Point defects in crystals that contain strontium: substitution energy and change in volume per atom

Listed are 8 point defects in crystals that contain strontium with their substitution energy and change in volume per atom, as calculated with MACE-MPA-0 in MACE 0.3.16.

```
crystal         crystal structure                      defect  substitution energy (eV)  change in volume (%)
SrZrO3                       Pnma  In-doped, cell of 40 atoms                      6.30                 0.480
Ba3Na2SrLi2H12              P-4m2  Hg-doped, cell of 40 atoms                      3.22                 3.208
SrLiSbS3                   P2_1/c  Co-doped, cell of 24 atoms                      2.76                -2.176
SrTiO3                     I4/mcm  Lu-doped, cell of 40 atoms                      1.01                 2.848
Sr2ZrTiO6                    I4/m  Ca-doped, cell of 30 atoms                      0.24                -0.929
SrAl2GaSi                   P-3m1  Sn-doped, cell of 40 atoms                      0.05                 0.893
SrHfB2C2                    P-3m1   P-doped, cell of 24 atoms                      0.02                 5.253
Sr2NCl                       R-3m   O-doped, cell of 28 atoms                     -3.28                -0.286
```

The substitution energy ranges from -3.28 eV for O-doped Sr2NCl to 6.30 eV for In-doped SrZrO3. No consistent connection between substitution energy and change in volume per atom appears in the table. Each defect is neutral, and its energy assumes that atoms are exchanged with the pure elements.